For 12 point defects in crystals that contain oxygen, the maximum shift of a host atom and maximum gap near the Fermi level were calculated with r2SCAN+D4 in the unnamed code. The values are given below.

<table>
<tr><th>crystal</th><th>crystal structure</th><th>defect</th><th>max. shift of a host atom (Å)</th><th>max. gap near the Fermi level (eV)</th></tr>
<tr><td>Ag2O</td><td>Pn-3m</td><td>H interstitial, cell of 25 atoms</td><td>0.9</td><td>0.2</td></tr>
<tr><td>MgZn3O4</td><td>P3m1</td><td>Zn interstitial, cell of 33 atoms</td><td>0.8</td><td>0.8</td></tr>
<tr><td>Mg2Zn5O7</td><td>R3m</td><td>Li interstitial, cell of 43 atoms</td><td>0.2</td><td>1.1</td></tr>
<tr><td>MgZnCdO3</td><td>P3m1</td><td>Li interstitial, cell of 25 atoms</td><td>0.4</td><td>1.6</td></tr>
<tr><td>MgIn2O4</td><td>spinel</td><td>Mg vacancy, cell of 27 atoms</td><td>0.2</td><td>2.1</td></tr>
<tr><td>LaAgO2</td><td>P6_3/mmc</td><td>La-on-Ag antisite, cell of 32 atoms</td><td>0.3</td><td>2.4</td></tr>
<tr><td>KZn2BBr2O3</td><td>R32</td><td>Cu interstitial, cell of 37 atoms</td><td>1.8</td><td>2.4</td></tr>
<tr><td>Ba2LaSbO6</td><td>R-3</td><td>Sb-on-La antisite, cell of 40 atoms</td><td>0.1</td><td>2.9</td></tr>
<tr><td>MgZnO2</td><td>R-3m</td><td>Zn vacancy, cell of 31 atoms</td><td>0.1</td><td>3.2</td></tr>
<tr><td>MgZnSiO4</td><td>Imma</td><td>Zn vacancy, cell of 27 atoms</td><td>0.1</td><td>3.5</td></tr>
<tr><td>Mg3ZnO4</td><td>Cmmm</td><td>Zn vacancy, cell of 31 atoms</td><td>0.1</td><td>4.4</td></tr>
<tr><td>AlGaO3</td><td>R3c</td><td>Ga-on-Al antisite, cell of 40 atoms</td><td>0.1</td><td>4.8</td></tr>
</table>

The largest maximum gap near the Fermi level in the table is found for the Ga-on-Al antisite in AlGaO3 (4.8 eV), the smallest for the H interstitial in Ag2O (0.2 eV). Where the maximum gap near the Fermi level is larger, the maximum shift of a host atom is mostly smaller. An exception is the Cu interstitial in KZn2BBr2O3: its maximum gap near the Fermi level is larger than that of the Li interstitial in Mg2Zn5O7 (2.4 eV against 1.1 eV), yet its maximum shift of a host atom is larger (1.8 Å against 0.2 Å).